Table of maximum atomic spin moments for crystals of space group P-6m2

The table lists the maximum atomic spin moments of 10 crystals of space group P-6m2, calculated with PBEsol in FLEUR MaX-R8.1. One column is not a calculated result: the mean atomic mass, which is fixed by the formula.

```
crystal      max. spin moment of an atom (μB)  mean atomic mass (u)
FeCo7                                     2.4                  58.5
TbSnAs                                    5.7                 117.5
Ti6VSiC4                                  0.6                  34.5
FeNiIr2                                   1.7                 124.7
ZrMn6Al3As3                               2.0                  55.9
Co2Pt2GePb                                1.5                 131.3
Co3Ni                                     1.7                  58.9
LaNi4Cu                                   0.1                  72.9
MnZnO2                                    4.3                  38.1
Fe2SbSe                                   1.3                  78.1
```

Sorting by maximum atomic spin moment does not bring the mean atomic mass into any recognisable order for this set. Of all the crystals listed, TbSnAs has the largest maximum atomic spin moment (5.7 μB) and LaNi4Cu the smallest (0.1 μB).